# Effective electron mass and band gap of crystals that contain oxygen

Here are 6 crystals that contain oxygen with their effective electron mass and band gap. The values come from AK13 calculations run in VASP. The geometries used here were relaxed with HSE06 first.

| crystal | structure | electron mass (mₑ) | band gap (eV) |
|---|---|---|---|
| CaPb2O5 | C2/c | 0.362 | 1.2 |
| CaSn2O5 | C2/c | 0.427 | 2.9 |
| ZnGeO3 | R-3 | 0.296 | 3.5 |
| CaGe2O5 | C2/c | 0.440 | 3.8 |
| HfO2 | P4_2/nmc | 0.915 | 5.4 |
| CaSi2O5 | C2/c | 0.560 | 6.7 |

Crystals with a larger effective electron mass mostly have a larger band gap as well, though not in every case. CaPb2O5 and ZnGeO3 go against this. CaPb2O5 has the larger effective electron mass of the two (0.362 mₑ against 0.296 mₑ), yet its band gap is smaller: 1.2 eV against 3.5 eV. The effective electron mass runs from 0.296 mₑ for ZnGeO3 up to 0.915 mₑ for HfO2.